For 8 point defects in crystals that contain nitrogen, we calculated defect formation energy, maximum shift of a host atom and gap between filled and empty levels with r2SCAN as implemented in VASP 6.6.1, and the results are collected below.

```
crystal,crystal structure,defect,defect formation energy (eV),max. shift of a host atom (Å),gap between filled and empty levels (eV)
YSc3AlN5,Cm,"N interstitial, cell of 31 atoms",1.8,0.66,0.00
AlIn2N3,P3m1,"Al vacancy (site 2 of 2), cell of 35 atoms",7.9,0.61,0.00
B3P2N,Imm2,"P-on-B antisite (next to 2 N), cell of 30 atoms",2.1,0.53,1.23
AlGa5As2N4,P3m1,"As-on-N antisite (site 3 of 4), cell of 36 atoms",1.2,0.35,0.00
SiGe4SnN8,C2/m,"Sn-on-Ge antisite (4-fold site), cell of 28 atoms",0.7,0.13,2.03
ScAl2N3,Immm,"Sc-on-Al antisite, cell of 30 atoms",-1.0,0.10,1.55
Si3Ge3N8,P-6,"Si-on-Ge antisite, cell of 28 atoms",-2.6,0.09,3.84
H4NF,P6_3mc,"F vacancy, cell of 35 atoms",6.1,0.04,0.36
```

For most of these crystals, a larger gap between filled and empty levels goes along with a lower defect formation energy. The tendency does not hold for the P-on-B antisite in B3P2N and the As-on-N antisite in AlGa5As2N4. The gap between filled and empty levels is 1.23 eV for the P-on-B antisite in B3P2N and 0.00 eV for the As-on-N antisite in AlGa5As2N4, while the defect formation energy is 2.1 eV and 1.2 eV respectively, so the defect formation energy of the P-on-B antisite in B3P2N is higher. The defects are neutral, and their energies are for atoms exchanged with the pure elements.